## A table of minimum direct gaps for crystals that contain tin

We used Quantum ESPRESSO with LDA to calculate the minimum direct gaps of 9 crystals that contain tin. The table shows what came out. All crystal structures come from an earlier relaxation with r2SCAN+D3(BJ). Unlike the other columns, the mean atomic mass is taken from the formula and not from the calculations.

| crystal | structure | mean atomic mass (u) | minimum direct gap (eV) |
|---|---|---|---|
| ZnSnO2 | Pm | 54.0 | 0.68 |
| HfSnSe2S2 | P3m1 | 86.5 | 1.25 |
| Pt2SnSe3S3 | P3m1 | 93.6 | 0.83 |
| CdSnO2 | P4mm | 65.8 | 0.97 |
| HfSnSe3S | P3m1 | 94.4 | 1.05 |
| MgSn5O6 | Pm | 59.5 | 1.18 |
| SnSeS | P6_3mc | 76.6 | 0.89 |
| ZrHfSnS6 | P3m1 | 64.5 | 1.51 |
| ZrHfSnSe6 | P3m1 | 95.8 | 0.90 |

Knowing the minimum direct gap of a crystal in this table does not tell us much about its mean atomic mass. SnSeS and ZrHfSnSe6 have nearly the same minimum direct gap (0.89 eV and 0.90 eV), but their mean atomic masses are clearly different (76.6 u and 95.8 u). ZrHfSnS6 comes out with the largest minimum direct gap in the table, 1.51 eV, while ZnSnO2 has the smallest, 0.68 eV.